## Ionisation energy and minimum direct gap of films that contain cadmium

Below are ionisation energy and minimum direct gap of 10 films that contain cadmium. None of the values is measured. They were computed in SIESTA with PBE+D3(BJ). The geometries are PBEsol-relaxed.

| crystal | crystal structure | film | ionisation energy (eV) | minimum direct gap (eV) |
|---|---|---|---|---|
| MgCdSe2(110) | I-42d | 10.6 Å | 6.013 | 2.165 |
| Be2CdHgS4(11-20) | P3m1 | 9.3 Å | 5.415 | 1.800 |
| HgCdTe2(11-20) | P3m1 | 4.6 Å | 5.269 | 2.305 |
| CdSe(10-10) | wurtzite | 11.2 Å | 5.733 | 1.389 |
| CdO(10-10) | wurtzite | 6.3 Å | 5.890 | 0.738 |
| ZnCdHg4Se6(010) | Cm | 12.8 Å | 5.472 | 0.785 |
| Cd2AsBr(11-20) | P3m1 | 4.4 Å | 5.480 | 2.398 |
| MgCd4Se5(100) | I-4m2 | 4.3 Å | 5.721 | 2.308 |
| MgZn2CdO4(010) | Cm | 5.0 Å | 5.633 | 1.709 |
| CdHg4Te4Se(11-20) | R3m | 6.8 Å | 4.922 | 1.240 |

No clear trend links the minimum direct gap to the ionisation energy here. The 4 crystals that contain mercury have a mean ionisation energy of 5.269 eV. The others average 5.745 eV.